The formation energy, band gap and volume per atom of crystals that contain oxygen from calculation

For 8 crystals that contain oxygen I computed the formation energy, band gap and volume per atom with PBEsol. The calculations were carried out in GPAW 26.7.0, and the table summarizes the results. It is well established that PBEsol tends to give band gaps below the measured values.

\begin{tabular}{lrrr}
\hline
crystal & formation energy (eV/atom) & band gap (eV) & volume per atom (Å³) \\
\hline
Na2MoO4 (spinel) & -2.087 & 4.5 & 13.35 \\
Si3SnO8 (Fmm2) & -2.363 & 3.5 & 20.23 \\
HfTi2SnO8 (P2) & -2.834 & 3.1 & 12.67 \\
ScTaO4 (Pc) & -3.239 & 2.9 & 10.73 \\
TaCdO3 (cubic perovskite) & -2.000 & 0.0 & 12.68 \\
WO2 (P4\_2/mnm) & -1.961 & 0.0 & 10.94 \\
FePb2BiO6 (P4/mmm) & -1.028 & 0.0 & 13.59 \\
V2GeO (Cmmm) & -0.808 & 0.0 & 12.25 \\
\hline
\end{tabular}

In this set, the formation energy is highest for V2GeO and lowest for ScTaO4, at -0.808 eV/atom and -3.239 eV/atom respectively. Crystals with a higher formation energy tend to have a smaller band gap, although the trend is not strict. I find a departure from this tendency in Na2MoO4 and ScTaO4. The formation energy is -2.087 eV/atom for Na2MoO4 and -3.239 eV/atom for ScTaO4, so it is higher for Na2MoO4, yet the band gap of Na2MoO4, 4.5 eV, is larger than the 2.9 eV of ScTaO4.